Calculated density and mean nearest-neighbour distance: crystals that contain boron

The following 16 crystals that contain boron are listed with their density and mean nearest-neighbour distance, as calculated in the unnamed code with r2SCAN.

| crystal | structure | density (g/cm³) | mean nearest-neighbour distance (Å) |
|---|---|---|---|
| V2B | CdI2 type | 5.514 | 2.098 |
| Nb3BC | Pmc2_1 | 8.181 | 2.177 |
| Sr2MgB2O6 | C2/m | 4.232 | 1.660 |
| B6SbN5 | Cm | 4.412 | 1.612 |
| NaMgBO3 | C2/c | 2.968 | 1.679 |
| Ta4BC | P4/nbm | 15.631 | 2.439 |
| AlB3As2P2 | Fmm2 | 3.817 | 2.067 |
| In2BAs3 | Imm2 | 5.649 | 2.284 |
| Mo5SiB2 | I4/mcm | 8.742 | 2.292 |
| GaWB | Cmcm | 12.621 | 2.161 |
| Ta4BC | P4/mcc | 15.611 | 2.421 |
| CoNi2B3 | Amm2 | 7.410 | 1.928 |
| Fe6Si2B | P-62m | 6.928 | 2.248 |
| Ta2CrB2 | P4/mbm | 12.820 | 2.170 |
| Al2GaTlBAs5 | R3m | 5.281 | 2.375 |
| ScBS2O | Cc | 3.038 | 1.701 |

Density and mean nearest-neighbour distance tend to rise together: where density is higher, mean nearest-neighbour distance is mostly larger. Compare GaWB and Al2GaTlBAs5: density 12.621 g/cm³ against 5.281 g/cm³, mean nearest-neighbour distance 2.161 Å against 2.375 Å. Here the higher density comes with a mean nearest-neighbour distance that is smaller.

Density: maximum 15.631 g/cm³ (Ta4BC (P4/nbm)), minimum 2.968 g/cm³ (NaMgBO3). The mean density is 14.687 g/cm³ among the 3 crystals that contain tantalum and 6.061 g/cm³ among the others.